Computed mean nearest-neighbour distance and density of states near the Fermi level of crystals that contain niobium

The table below lists the mean nearest-neighbour distance and density of states near the Fermi level of 9 crystals that contain niobium, calculated with r2SCAN+rVV10 in the unnamed plane-wave code.

| crystal | structure | mean nearest-neighbour distance (Å) | DOS within 0.2 eV of the Fermi level (states/eV per atom) |
|---|---|---|---|
| Ti5Nb | P-62m | 2.89 | 1.353 |
| ZrTaNbRu3 | P4mm | 2.72 | 0.839 |
| TiNbSi | P-62m | 2.57 | 0.745 |
| NbMoTe4 | Cm | 2.74 | 0.530 |
| Nb2V2CN3 | Imm2 | 2.11 | 0.492 |
| ZrNbPb2O6 | Fm-3m | 2.19 | 0.390 |
| NbSi2 | P6_222 | 2.57 | 0.351 |
| NbSn2S6 | P-3m1 | 2.54 | 0.264 |
| NbN | WC type | 2.23 | 0.084 |

The mean nearest-neighbour distance ranges from 2.11 Å for Nb2V2CN3 to 2.89 Å for Ti5Nb. On the whole, the density of states near the Fermi level rises with the mean nearest-neighbour distance: where the mean nearest-neighbour distance is larger, the density of states near the Fermi level is mostly higher too. One exception is NbSn2S6, whose mean nearest-neighbour distance of 2.54 Å is larger than the 2.11 Å of Nb2V2CN3, whilst its density of states near the Fermi level, 0.264 states/eV per atom, is lower than 0.492 states/eV per atom.